Using SevenNet 0.13.0 with SevenNet-0+D3(BJ), we calculated the mean nearest-neighbour distance and surface energy of 14 films with (010) faces that contain oxygen. The table summarizes the values.

| crystal | crystal structure | film | mean nearest-neighbour distance (Å) | surface energy (J/m²) |
|---|---|---|---|---|
| NbNO(010) | P2_1/c | 10.0 Å | 1.98 | 2.557 |
| TaAlO4(010) | Pbcn | 11.3 Å | 1.84 | 1.465 |
| ZrGeO4(010) | Cmmm | 13.5 Å | 1.94 | 1.230 |
| SiGeO4(010) | P2_1/c | 8.7 Å | 1.77 | 1.291 |
| HfSnO4(010) | Cmmm | 13.6 Å | 2.03 | 1.367 |
| Ta2O5(010) | Cmmm | 6.5 Å | 1.94 | 0.836 |
| AlGaO3(010) | Cc | 8.4 Å | 1.73 | 1.153 |
| Si3GeO8(010) | Cmmm | 9.1 Å | 1.76 | 1.537 |
| Au2O3(010) | Fdd2 | 12.8 Å | 2.00 | 1.013 |
| TiSiO4(010) | Cmmm | 9.5 Å | 1.82 | 1.412 |
| ZrHfO4(010) | P2_1/c | 7.3 Å | 2.02 | 1.500 |
| YTaO4(010) | P2/c | 16.3 Å | 1.98 | 0.954 |
| Sc2TiSiO7(010) | Cm | 8.8 Å | 1.78 | 1.468 |
| SnSiO4(010) | Cmmm | 9.7 Å | 1.86 | 1.531 |

No consistent pattern links the mean nearest-neighbour distance to the surface energy here. Of the crystals in the table, HfSnO4(010) has the largest mean nearest-neighbour distance, at 2.03 Å, and AlGaO3(010) has the smallest, at 1.73 Å.